Values of volume per atom and electronic permittivity for 13 crystals of 5 elements are given below. They were calculated with VASP at the PBEsol level.

```
crystal        structure  volume per atom (Å³)  electronic relative permittivity
CsRbMg2I3Br3       P-6m2                  36.2                              3.41
Li4Ti2SiGeO10      P-4m2                  10.4                              3.68
BaSrZrHfO6          Pmmm                  14.2                              4.69
KCaZrTaO6          F-43m                  13.3                              4.91
BaCaScTaO6         F-43m                  13.3                              4.92
HfTiSiSnO8         I-4m2                  11.3                              5.31
KBaZrNbO6          F-43m                  13.7                              5.36
CaZrTiPbO6            Pm                  13.3                              5.47
Mg2ZnCdSe2S2        Cmm2                  23.9                              5.51
BaCaZrTiO6         F-43m                  13.1                              5.54
NaLiHfMoO6            R3                  11.4                              5.65
BaSrNbBiO6           I-4                  15.0                              6.00
ScAlGaInN4            Pm                  12.8                              6.28
```

For ScAlGaInN4 the electronic permittivity is 6.28, the highest value here. For CsRbMg2I3Br3 it is 3.41, the lowest value. No clear link between the volume per atom and the electronic permittivity is seen here.